The table lists density, minimum optical phonon frequency and maximum zone-centre phonon frequency without LO shift for 10 crystals of space group P-1, all calculated with PET-OMAD-S in UPET.

| crystal | density (g/cm³) | min. optical phonon at Γ (cm⁻¹) | max. phonon at Γ, no LO shift (cm⁻¹) |
|---|---|---|---|
| HfWO4 | 10.9 | 126.5 | 730 |
| In2AuSb2 | 9.0 | 32.3 | 141 |
| ReSb4 | 8.6 | 47.7 | 220 |
| RuSb4 | 7.8 | 58.0 | 223 |
| Tl2SnSe3 | 7.2 | 16.6 | 241 |
| TaVSe5 | 7.1 | 61.4 | 300 |
| La3GeI5 | 5.3 | 16.8 | 325 |
| La3SiI5 | 5.1 | 14.9 | 556 |
| V4AgBiO12 | 4.4 | 60.0 | 961 |
| CaC2 | 2.3 | 231.8 | 1858 |

In most pairs of crystals, the one with the higher density had the lower maximum zone-centre phonon frequency without LO shift. The comparison of HfWO4 with Tl2SnSe3 ran the other way. With 10.9 g/cm³ against 7.2 g/cm³, HfWO4 had the higher density, yet its maximum zone-centre phonon frequency without LO shift of 730 cm⁻¹ was higher than the 241 cm⁻¹ of Tl2SnSe3. A mean maximum zone-centre phonon frequency without LO shift of 195 cm⁻¹ was found for the 3 crystals that contain antimony, and of 710 cm⁻¹ for the others.